## Single layers: calculated electron affinity and mean nearest-neighbour distance

Using CP2K 2026.2 with PBE+D4, electron affinity and mean nearest-neighbour distance were calculated for 10 single layers. The table gives the results.

```json
[
  {"crystal": "AlB2N3", "electron affinity (eV)": 1.4, "mean nearest-neighbour distance (Å)": 1.5182},
  {"crystal": "B2PN", "electron affinity (eV)": 3.3, "mean nearest-neighbour distance (Å)": 1.5610},
  {"crystal": "Al2BN3", "electron affinity (eV)": 1.9, "mean nearest-neighbour distance (Å)": 1.5790},
  {"crystal": "SbPO4", "electron affinity (eV)": 2.6, "mean nearest-neighbour distance (Å)": 1.6374},
  {"crystal": "CdCl2", "electron affinity (eV)": 4.1, "mean nearest-neighbour distance (Å)": 2.6603},
  {"crystal": "Bi2S3", "electron affinity (eV)": 4.6, "mean nearest-neighbour distance (Å)": 2.6760},
  {"crystal": "Bi2TeSe2", "electron affinity (eV)": 4.7, "mean nearest-neighbour distance (Å)": 2.9411},
  {"crystal": "Sb2Te3", "electron affinity (eV)": 4.2, "mean nearest-neighbour distance (Å)": 3.0391},
  {"crystal": "BiSbTe3", "electron affinity (eV)": 3.5, "mean nearest-neighbour distance (Å)": 3.0558},
  {"crystal": "Bi2Te3", "electron affinity (eV)": 4.4, "mean nearest-neighbour distance (Å)": 3.1046}
]
```

Crystals with a larger electron affinity mostly have a larger mean nearest-neighbour distance as well, though not in every case. Bi2S3 and BiSbTe3 go against this: Bi2S3 has the larger electron affinity (4.6 eV against 3.5 eV), yet its mean nearest-neighbour distance is smaller, 2.6760 Å against 3.0558 Å. A further exception: Bi2TeSe2 has the larger electron affinity (4.7 eV against 4.4 eV for Bi2Te3), but its mean nearest-neighbour distance (2.9411 Å) is smaller than the 3.1046 Å of Bi2Te3.